Overview of band gap and electron affinity for sheets that contain oxygen

For 7 sheets that contain oxygen, the table lists band gap and electron affinity. These are calculated values, obtained with r2SCAN in VASP. These calculations start from structures relaxed earlier with r2SCAN+rVV10.

| crystal | form | band gap (eV) | electron affinity (eV) |
|---|---|---|---|
| CrClO | single layer | 1.6 | 4.9 |
| Hg2MoO4 | 2 layers | 2.3 | 4.7 |
| TiGeO3 | single layer | 2.0 | 4.1 |
| Tl2O | single layer | 1.2 | 3.8 |
| SnO | 3 layers | 0.6 | 3.8 |
| CdH2O2 | 2 layers | 2.6 | 1.9 |
| NiH2O2 | single layer | 1.8 | 1.0 |

CrClO has the largest electron affinity in the table, at 4.9 eV, and NiH2O2 the smallest, at 1.0 eV. I can't see any clear relation between electron affinity and band gap in this table.